Distance to the site's neighbours, change in volume per atom and maximum gap near the Fermi level of point defects in crystals that contain arsenic: calculated values

The table lists the distance to the site's neighbours, change in volume per atom and maximum gap near the Fermi level of 14 point defects in crystals that contain arsenic. I calculated all values with PBEsol in VASP 6.6.1.

```
crystal     crystal structure                                              defect  mean distance to neighbours (Å)  change in volume (%)  max. gap near the Fermi level (eV)
BAs               zinc blende                          Zn-doped, cell of 32 atoms                            2.287                   3.1                                0.89
Ga3As2P                    Cm                                            16.7% Cd                            2.554                   3.1                                0.34
Ga4As3P                   R3m                                            8.33% Te                            2.670                   2.8                                0.56
Al2BAsP2                I-4m2                          Zn-doped, cell of 30 atoms                            2.442                   2.8                                1.12
GaAlAs2                   R3m                                            12.5% Sn                            2.620                   2.1                                0.63
AlInAsP                  Pmm2                                            12.5% Pb                            2.723                   1.4                                0.43
Al2In3As4P                R3m                          Cd-doped, cell of 30 atoms                            2.622                   1.0                                0.40
Mg2AsCl                  P3m1  11.1% Se, −1.2% biaxial strain in the (0001) plane                            2.534                   0.8                                1.10
Ga5As4P                   R3m                          Si-doped, cell of 40 atoms                            2.382                   0.4                                0.59
AlInAs2                 P-4m2   12.5% Cd, +2.4% biaxial strain in the (001) plane                            2.620                   0.0                                0.55
B6AsP5                     Cm                           S-doped, cell of 36 atoms                            1.979                  -0.2                                1.06
Mg3SbAs                    Pm                           S-doped, cell of 30 atoms                            2.829                  -0.5                                0.39
Al3InAs4                   Cm                                            16.7% Zn                            2.448                  -0.6                                1.08
Al5GaAs2P4                 Cm                                               25% C                            2.019                  -8.7                                0.68
```

The distance to the site's neighbours and the maximum gap near the Fermi level tend to move in opposite directions in this set. Ga4As3P with 8.33% Te does not follow this: its distance to the site's neighbours is larger than that of Ga3As2P with 16.7% Cd (2.670 Å against 2.554 Å), yet its maximum gap near the Fermi level is larger (0.56 eV against 0.34 eV). The mean maximum gap near the Fermi level is 1.02 eV for the 3 crystals that contain boron and 0.61 eV for all other crystals in the table.